## Distance to the site's neighbours and change in volume per atom for a set of point defects in crystals that contain hydrogen

Listed are 6 point defects in crystals that contain hydrogen together with their distance to the site's neighbours and change in volume per atom. The values were calculated in GPAW with PBE.

| crystal | crystal structure | defect | mean distance to neighbours (Å) | change in volume (%) |
|---|---|---|---|---|
| ZrHfH4 | C2/m | 25% F | 2.5759 | 28.45 |
| NaLiGaH2 | I4mm | Si-doped, cell of 25 atoms | 1.6024 | -1.47 |
| BaGaGeH | Cm | 11.1% La, +4.5% biaxial strain in the (11-20) plane | 2.4047 | -0.45 |
| LiH | rock salt | 3.7% Ni | 1.8011 | -1.34 |
| Zr2HCl | P-4m2 | Ti-doped, cell of 32 atoms | 1.8793 | -0.96 |
| CsHF2 | I4/mcm | K-doped, cell of 32 atoms | 2.9445 | -3.29 |

Of all entries, the distance to the site's neighbours is largest for K-doped CsHF2 and smallest for Si-doped NaLiGaH2, the values being 2.9445 Å and 1.6024 Å respectively. The values of the change in volume per atom and of the distance to the site's neighbours appear largely unrelated in the present selection.